Volume per atom, minimum direct gap and density of crystals that contain arsenic

The table below collects the volume per atom, minimum direct gap and density for 7 crystals that contain arsenic, computed with PBEsol0 in VASP 6.6.1. Keep in mind that the mean atomic mass is not an output of the calculations, because the formula fixes it.

| crystal | structure | volume per atom (Å³) | minimum direct gap (eV) | density (g/cm³) | mean atomic mass (u) |
|---|---|---|---|---|---|
| In6AsN5 | P31m | 16.670 | 1.071 | 6.922 | 69.5 |
| InCdAsTe | R3m | 30.344 | 1.074 | 5.880 | 107.4 |
| Ga3InAs4 | P-43m | 23.379 | 1.651 | 5.537 | 78.0 |
| CaSiAs2 | I-42d | 23.397 | 2.609 | 3.868 | 54.5 |
| Sc6AsN5 | P31m | 15.477 | 3.422 | 3.708 | 34.6 |
| MgSiAs2 | I-42d | 22.859 | 2.328 | 3.673 | 50.6 |
| Al6AsN5 | P31m | 11.688 | 4.775 | 3.633 | 25.6 |

On the whole, minimum direct gap and density pull in opposite directions, in the sense that crystals whose minimum direct gap is larger mostly have a lower density. Not every pair fits. With 2.609 eV, CaSiAs2 has a larger minimum direct gap than MgSiAs2 (2.328 eV), and still its density of 3.868 g/cm³ is higher than that of MgSiAs2, 3.673 g/cm³.

Of all the crystals here, Al6AsN5 gives the largest minimum direct gap, 4.775 eV, and In6AsN5 the smallest minimum direct gap, 1.071 eV. If we take just the 3 crystals that contain indium, their minimum direct gap averages 1.265 eV, against 3.284 eV for the other crystals.